Calculated maximum shift of a host atom and gap between filled and empty levels of oxygen vacancies

Here are 15 oxygen vacancies, each with its maximum shift of a host atom and gap between filled and empty levels as calculated with PBE in VASP.

| crystal | crystal structure | defect | max. shift of a host atom (Å) | gap between filled and empty levels (eV) |
|---|---|---|---|---|
| WO3 | ReO3 type | O vacancy, cell of 31 atoms | 0.104 | 0.000 |
| Zr2HfSiO8 | I-4 | O vacancy (3-fold site), cell of 23 atoms | 0.131 | 1.246 |
| Al3NO3 | R-3m | O vacancy, cell of 27 atoms | 0.133 | 2.222 |
| LaYNb2O8 | C2 | O vacancy (site 1 of 4), cell of 23 atoms | 0.148 | 0.882 |
| NiN2O6 | Pa-3 | O vacancy, cell of 35 atoms | 0.151 | 0.700 |
| Si3SnO8 | Cmmm | O vacancy (next to 3 Si), cell of 23 atoms | 0.155 | 2.016 |
| Sc2Si2O7 | C2/m | O vacancy (site 3 of 3), cell of 32 atoms | 0.211 | 2.399 |
| SiGeSn2O8 | Cmmm | O vacancy (next to 1 Si and 2 Sn), cell of 23 atoms | 0.225 | 1.337 |
| ZnCdSnO4 | Pmma | O vacancy (3-fold site), cell of 27 atoms | 0.226 | 0.599 |
| Bi2S2O | – | O vacancy, sheet, cell of 19 atoms | 0.264 | 0.025 |
| YTaO4 | C2/c | O vacancy (3-fold site), cell of 23 atoms | 0.268 | 1.275 |
| MgZnO2 | C2/m | O vacancy (next to 3 Mg and 3 Zn), cell of 31 atoms | 0.335 | 2.069 |
| SiGeO4 | P2_12_12 | O vacancy (next to 1 Ge and 2 Si), cell of 23 atoms | 0.516 | 2.686 |
| TiGeO4 | Cmmm | O vacancy (next to 1 Ge and 2 Ti), cell of 23 atoms | 0.702 | 1.101 |
| Ta2O5 | Pbam | O vacancy (site 2 of 3), cell of 27 atoms | 1.248 | 0.859 |

There is no obvious link between the maximum shift of a host atom and the gap between filled and empty levels here. By gap between filled and empty levels, the O vacancy in SiGeO4 comes out on top with 2.686 eV and the O vacancy in WO3 at the bottom with 0.000 eV. Averaged over the 5 crystals that contain silicon, the gap between filled and empty levels is 1.937 eV. For the others it is 0.973 eV. The O vacancy in Bi2S2O and the O vacancy in YTaO4 are almost level in maximum shift of a host atom, at 0.264 Å and 0.268 Å. In gap between filled and empty levels they are well apart, at 0.025 eV and 1.275 eV.